**Computed density and mean nearest-neighbour distance, crystals that contain carbon**

Calculated density and mean nearest-neighbour distance for 10 crystals that contain carbon are tabulated here. Method: PBEsol, program: GPAW. The mean atomic mass follows directly from the formula and is not a calculated value.

```
crystal            mean atomic mass (u)  density (g/cm³)  mean nearest-neighbour distance (Å)
CrW2CN2 (Amm2)                     76.6           13.439                                2.122
Ta3VC4 (C2/m)                      80.2           12.680                                2.165
W5MoSi3C3 (P31m)                   94.6           12.665                                2.282
Hf3Ge2SnC2 (Pmm2)                 102.9            8.321                                2.268
ZrNbC2 (P4/mmm)                    52.0            7.353                                2.265
Zr2HfSiC4 (P3m1)                   54.6            6.234                                2.066
Ge5C3 (Pmm2)                       49.9            5.848                                2.055
Na2Cd2TeC (Pmm2)                   68.4            4.661                                2.534
LaYB6C6 (R3m)                      26.1            4.476                                1.665
Li2BC2 (I4/mmm)                     9.7            1.682                                1.731
```

- Where the mean nearest-neighbour distance is larger, the mean atomic mass is higher in most cases.
- The comparison between ZrNbC2 and CrW2CN2 breaks the pattern. The mean nearest-neighbour distance is 2.265 Å for ZrNbC2 and 2.122 Å for CrW2CN2, but the mean atomic mass of ZrNbC2, 52.0 u, is lower than the 76.6 u found for CrW2CN2.
- A further exception: Na2Cd2TeC has the larger mean nearest-neighbour distance (2.534 Å against 2.165 Å), yet its mean atomic mass is lower than that of Ta3VC4 (68.4 u against 80.2 u).